We ran PBEsol calculations in Quantum ESPRESSO for 9 crystals that contain magnesium. The table shows the resulting refractive index and band gap. Structure relaxation was done separately, with PBE. The mean atomic mass is not a calculated result. It follows from the formula.

\begin{tabular}{lrrr}
\hline
crystal & mean atomic mass (u) & long-wavelength refractive index & band gap (eV) \\
\hline
Mg4HfN4 (P-43m) & 37 & 2.4 & 2.240 \\
SrMg2N2 (P-3m1) & 33 & 2.5 & 1.669 \\
MgF2 (rutile) & 21 & 1.4 & 6.702 \\
Na2MgC2O6 (R-3) & 17 & 1.6 & 4.398 \\
Mg2TeSe (P-4m2) & 64 & 2.3 & 1.819 \\
MgSe (zinc blende) & 52 & 2.2 & 2.403 \\
MgTe (zinc blende) & 76 & 2.4 & 2.217 \\
MgO (rock salt) & 20 & 1.8 & 4.385 \\
Mg3ZnO4 (P-43m) & 25 & 1.9 & 2.569 \\
\hline
\end{tabular}

On the whole, the refractive index is lower in crystals whose band gap is larger. The tendency does not hold for Mg4HfN4 compared with Mg2TeSe. Mg4HfN4 has the larger band gap, 2.240 eV against 1.819 eV. Its refractive index of 2.4 is still higher than the 2.3 of Mg2TeSe. The mean refractive index is 1.8 for the 3 crystals that contain oxygen. It is 2.2 for all other entries.